Maximum atomic spin moments across crystals of three elements

The rows hold 18 crystals of three elements. Their maximum atomic spin moments are calculated values, obtained with HSE06 in VASP. PBE was used for the relaxation that preceded these calculations. Mean atomic mass comes from the formula alone, not from the calculations.

```
crystal	mean atomic mass (u)	max. spin moment of an atom (μB)
Li6CoO4 (P4_2/nmc)	14.96	2.64
Li3CuF6 (R-3)	19.84	1.20
NaMnF4 (P2_1/c)	25.65	3.78
ScCrO3 (R3c)	28.99	2.90
KMnS2 (C2/c)	39.54	2.10
CeVO4 (I4_1/amd)	42.51	0.95
SrMnS3 (P6_3mc)	47.75	3.38
HfVO4 (P-4m2)	48.90	1.04
VWO4 (Cmmm)	49.80	1.85
LuCrO3 (R-3c)	54.99	2.83
GdGaO3 (R-3c)	54.99	6.85
Mn2SeS (C222)	55.23	4.40
La3TiO6 (Pm)	56.06	0.73
MnCrSe2 (P4/mmm)	66.22	4.54
CdIrO3 (Cmcm)	70.53	0.67
Cs2ReCl6 (Fm-3m)	73.86	2.63
AlFe2W (Heusler)	80.63	0.96
V4AlTe8 (F-43m)	96.27	2.11
```

The largest maximum atomic spin moment belongs to GdGaO3 (6.85 μB), and the smallest maximum atomic spin moment to CdIrO3 (0.67 μB). Across these rows, mean atomic mass and maximum atomic spin moment vary without a clear pattern.

The crystals that contain manganese, 5 of them, have a mean maximum atomic spin moment of 3.64 μB. For those that do not, it is 2.10 μB. Mn2SeS and La3TiO6 have nearly the same mean atomic mass, 55.23 u and 56.06 u. Their maximum atomic spin moment differs clearly, 4.40 μB against 0.73 μB.